Calculated maximum zone-centre phonon frequency without LO shift, formation energy and bulk modulus for crystals that contain tungsten

Here are 10 crystals that contain tungsten with their maximum zone-centre phonon frequency without LO shift, formation energy and bulk modulus. The values come from PBEsol calculations run in the unnamed code.

```
crystal	max. phonon at Γ, no LO shift (cm⁻¹)	formation energy (eV/atom)	bulk modulus (GPa)
WMoSi4 (Imma)	443.4	-0.528	226.17
Al2PtW (P4/mmm)	378.1	-0.420	203.66
Ta2NbAl12W (Pmmm)	382.3	-0.299	140.92
TaW2Mo (F-43m)	231.2	-0.114	285.19
RhW (WC type)	184.4	-0.083	311.90
VW3 (Cmmm)	276.2	-0.059	290.38
Nb5Co4W (P4/mmm)	255.5	-0.025	227.70
Ti3W5 (Im-3m)	287.6	-0.001	233.86
RhIrW6 (Pm-3)	261.0	0.011	326.67
CoW (WC type)	222.2	0.217	284.10
```

- As a rule, though with exceptions, the maximum zone-centre phonon frequency without LO shift is lower where the bulk modulus is higher.
- RhIrW6 and CoW go against this. RhIrW6 has the higher bulk modulus of the two (326.67 GPa against 284.10 GPa), yet its maximum zone-centre phonon frequency without LO shift is higher: 261.0 cm⁻¹ against 222.2 cm⁻¹.
- Look at WMoSi4 and Nb5Co4W: bulk modulus of 226.17 GPa and 227.70 GPa, nearly equal, maximum zone-centre phonon frequency without LO shift of 443.4 cm⁻¹ and 255.5 cm⁻¹, clearly not.
- The bulk modulus runs from 140.92 GPa for Ta2NbAl12W up to 326.67 GPa for RhIrW6.